Below are 6 phosphorus-doped crystals that contain oxygen. Their maximum atomic spin moment and gap between filled and empty levels come from r2SCAN calculations carried out in the unnamed plane-wave code. The geometries come from an earlier relaxation with PBE.

| crystal | crystal structure | defect | max. spin moment of an atom (μB) | gap between filled and empty levels (eV) |
|---|---|---|---|---|
| Na2LiRh3O6 | C2/m | P-doped, cell of 36 atoms | 0.14 | 0.209 |
| ZrHfSi2O8 | I-4 | P-doped, cell of 24 atoms | 0.29 | 1.084 |
| PbTiO3 | Cmm2 | P-doped, −2.4% biaxial strain in the (110) plane, cell of 40 atoms | 0.32 | 0.691 |
| TiSi2O6 | C2 | P-doped, cell of 36 atoms | 0.35 | 1.520 |
| HfO2 | Pca2_1 | P-doped, cell of 24 atoms | 0.39 | 1.172 |
| TiO2 | P3_121 | P-doped, cell of 27 atoms | 0.41 | 1.116 |

A larger maximum atomic spin moment tends to go with a larger gap between filled and empty levels in this table. The tendency does not hold for P-doped TiO2 and P-doped TiSi2O6. Although P-doped TiO2 has the larger maximum atomic spin moment, 0.41 μB compared with 0.35 μB, its gap between filled and empty levels of 1.116 eV is smaller than the 1.520 eV of P-doped TiSi2O6. Among these crystals, P-doped Na2LiRh3O6 has the smallest maximum atomic spin moment, 0.14 μB, while that of P-doped TiO2 is largest, 0.41 μB. Of the crystals listed, 3 contain titanium. Their mean maximum atomic spin moment is 0.36 μB, compared with 0.27 μB for the others.